For 9 crystals that contain carbon, the elastic constant C12, mean nearest-neighbour distance, elastic constant C44 and Debye temperature given here were calculated with SevenNet-0, using SevenNet 0.13.0.

| crystal | structure | C12 (GPa) | mean nearest-neighbour distance (Å) | C44 (GPa) | elastic Debye temperature (K) |
|---|---|---|---|---|---|
| Zr4HfP3C2 | R-3m | 89 | 2.4723 | 116 | 454.3 |
| HfNbMoC | P-6m2 | 131 | 2.3836 | 29 | 271.9 |
| TaSiC2 | P6_3mc | 138 | 1.9337 | 55 | 434.8 |
| TiC | zinc blende | 151 | 2.0561 | 6 | 239.5 |
| TaNbC | P3m1 | 163 | 2.1943 | 47 | 337.5 |
| ZrTaCN | R-3m | 199 | 2.2539 | 110 | 450.0 |
| Ta4NbC5 | R-3m | 207 | 2.2357 | 176 | 469.9 |
| HfTiPC | P4/mmm | 210 | 2.4224 | 75 | 512.1 |
| HfTiCN | P4/mmm | 276 | 2.2173 | 107 | 582.1 |

HfTiCN shows the highest elastic constant C12 in the table (276 GPa), while the lowest belongs to Zr4HfP3C2 (89 GPa). Where the elastic constant C12 is higher, the Debye temperature is mostly higher as well. For TiC (elastic constant C12 151 GPa, Debye temperature 239.5 K) and Zr4HfP3C2 (elastic constant C12 89 GPa, Debye temperature 454.3 K), the tendency fails: the higher elastic constant C12 belongs to TiC, yet its Debye temperature is lower. Averaged over the 3 crystals that contain titanium, the elastic constant C12 is 212 GPa, compared with 154 GPa for the rest.